### Data on interlayer binding energy, mean nearest-neighbour distance, minimum direct gap and layer spacing for sheets that contain iodine

Calculations with PBE+D3(BJ) in VASP 6.6.1 supplied the interlayer binding energy, mean nearest-neighbour distance, minimum direct gap and layer spacing shown here for 6 sheets that contain iodine.

| crystal | form | binding energy of the two layers (J/m²) | mean nearest-neighbour distance (Å) | minimum direct gap (eV) | layer spacing (Å) |
|---|---|---|---|---|---|
| PbI2 | turned 180°, I over a deeper I | 0.1902 | 3.242 | 2.5 | 7.038 |
| CdI2 | parallel, I over a deeper I | 0.2136 | 3.003 | 2.5 | 6.862 |
| MgI2 | parallel, I over Mg | 0.2061 | 2.913 | 3.9 | 6.872 |
| CuI | turned 180°, I over a hollow | 0.3219 | 2.594 | 1.9 | 7.082 |
| Hf2IBrN2 | parallel, I over Hf | 0.3289 | 2.414 | 1.9 | 10.077 |
| Zn2PI | turned 180°, I over P | 0.2224 | 2.407 | 0.7 | 7.562 |

Crystals with a larger layer spacing mostly have a smaller minimum direct gap, though there are exceptions. Consider MgI2 and CdI2. Although the layer spacing of MgI2 is larger (6.872 Å against 6.862 Å), its minimum direct gap is larger: 3.9 eV against 2.5 eV. Among all entries, MgI2 shows the largest minimum direct gap (3.9 eV) and Zn2PI the smallest (0.7 eV).